**Computed band gap and lattice parameter a for crystals of space group P-3m1 that contain sulfur**

For 10 crystals of space group P-3m1 that contain sulfur, we calculated the band gap and lattice parameter a. The calculations used vdW-DF-cx and were carried out in SIESTA.

```
crystal  band gap (eV)   a (Å)
ReWS4            0.000  3.1581
WMoS4            0.840  3.1591
ReSeS            0.000  3.1818
TaWS4            0.000  3.2316
NbWS4            0.000  3.2320
WSnS4            0.000  3.3724
GeSnS4           0.361  3.5779
HfSnS4           0.769  3.6476
SnSeS            0.610  3.8022
Bi2S             0.000  4.1226
```

There is no clear link between the lattice parameter a and the band gap in these crystals.